# Densities of states near the Fermi level of crystals of space group P3m1 that contain nitrogen

For 9 crystals of space group P3m1 that contain nitrogen, the densities of states near the Fermi level were obtained from SCAN calculations carried out with VASP, and the results are collected in the following table. The crystal structures used in these calculations had previously been relaxed with PBE. The mean atomic mass given in the table is derived from the composition rather than from the calculations.

```
crystal    DOS within 0.2 eV of the Fermi level (states/eV per atom)  mean atomic mass (u)
Ta2W2CN3                                                        0.24                  98.0
TaWCN                                                           0.29                  97.7
HfTa3C2N2                                                       0.39                  96.7
In2SbN                                                          0.35                  91.4
Ta2Ru2CN3                                                       0.57                  77.3
ZrTa2NbN4                                                       0.41                  75.3
ZrMoCN                                                          0.71                  53.3
HfTi2MoN4                                                       0.55                  53.3
Ti2NbCN2                                                        0.38                  38.1
```

Of all the entries, ZrMoCN shows the highest density of states near the Fermi level (0.71 states/eV per atom) and Ta2W2CN3 the lowest (0.24 states/eV per atom). As a rule, those crystals whose density of states near the Fermi level is higher have a mean atomic mass that is lower. Not every pair follows the trend. Ta2Ru2CN3, whose density of states near the Fermi level is higher than that of Ti2NbCN2 (0.57 states/eV per atom versus 0.38 states/eV per atom), has a mean atomic mass of 77.3 u, which is higher than the 38.1 u found for Ti2NbCN2.